### Maximum shift of a host atom, gap between filled and empty levels and outward shift of the neighbours of tellurium vacancies

Using PBEsol in VASP, we calculated the maximum shift of a host atom, gap between filled and empty levels and outward shift of the neighbours of 6 tellurium vacancies, and the results are listed below.

| crystal | crystal structure | defect | max. shift of a host atom (Å) | gap between filled and empty levels (eV) | mean outward shift of neighbours (Å) |
|---|---|---|---|---|---|
| HgCdTe2 | R3m | Te vacancy (next to 3 Cd and 1 Hg), cell of 31 atoms | 2.285 | 0.179 | −0.27 |
| CdPbTeSe | R3m | Te vacancy, +3% biaxial strain in the (0001) plane, cell of 27 atoms | 0.514 | 0.028 | −0.13 |
| InSbTe3 | – | Te vacancy (next to 3 In and 3 Sb), sheet, cell of 19 atoms | 0.374 | 0.000 | 0.01 |
| Zn3Cd2Te4Se | R3m | Te vacancy (site 4 of 4), cell of 29 atoms | 1.054 | 0.818 | −0.06 |
| MgZn2Cd3Te6 | P3m1 | Te vacancy (site 4 of 6), cell of 35 atoms | 0.944 | 0.739 | −0.65 |
| ZnTe | wurtzite | Te vacancy, cell of 35 atoms | 1.176 | 1.438 | −0.13 |

Of all entries, the Te vacancy in HgCdTe2 has the largest maximum shift of a host atom at 2.285 Å, and the Te vacancy in InSbTe3 has the smallest maximum shift of a host atom at 0.374 Å. On the whole, gap between filled and empty levels and maximum shift of a host atom go together here: where the gap between filled and empty levels is larger, the maximum shift of a host atom is usually larger too. Counterexample: the Te vacancy in Zn3Cd2Te4Se, gap between filled and empty levels 0.818 eV, maximum shift of a host atom 1.054 Å, against the Te vacancy in HgCdTe2, gap between filled and empty levels 0.179 eV, maximum shift of a host atom 2.285 Å. The gap between filled and empty levels is larger for the Te vacancy in Zn3Cd2Te4Se, the maximum shift of a host atom smaller.